**Table of Fermi velocity and density of states near the Fermi level for crystals of two elements**

Here the calculated Fermi velocity and density of states near the Fermi level are shown for 7 crystals of two elements. The values come from PBEsol calculations carried out in Elk 10.4.9. The calculations start from structures that were relaxed earlier with PBE. The mean atomic mass is taken from the formula of each crystal and does not come from the calculations.

| crystal | structure | mean atomic mass (u) | mean Fermi velocity (×10⁵ m/s) | DOS within 0.2 eV of the Fermi level (states/eV per atom) |
|---|---|---|---|---|
| VH2 | fluorite | 18 | 3.43 | 0.475 |
| CuSn2 | I4/mmm | 100 | 9.44 | 0.416 |
| SnPb | I-4m2 | 163 | 11.53 | 0.586 |
| YBi | rock salt | 149 | 7.05 | 0.153 |
| NiSi | P6_3/mmc | 43 | 6.80 | 0.503 |
| InP | rock salt | 73 | 7.26 | 0.558 |
| ScAg | CsCl type | 76 | 4.39 | 0.853 |

The Fermi velocity mostly follows the mean atomic mass, so that a higher mean atomic mass tends to come with a higher Fermi velocity. One exception is YBi compared with CuSn2: its mean atomic mass is higher, 149 u against 100 u, but its Fermi velocity of 7.05 ×10⁵ m/s is lower than the 9.44 ×10⁵ m/s of CuSn2. At 11.53 ×10⁵ m/s, the Fermi velocity of SnPb is the highest in this set, while VH2 has the lowest Fermi velocity, 3.43 ×10⁵ m/s.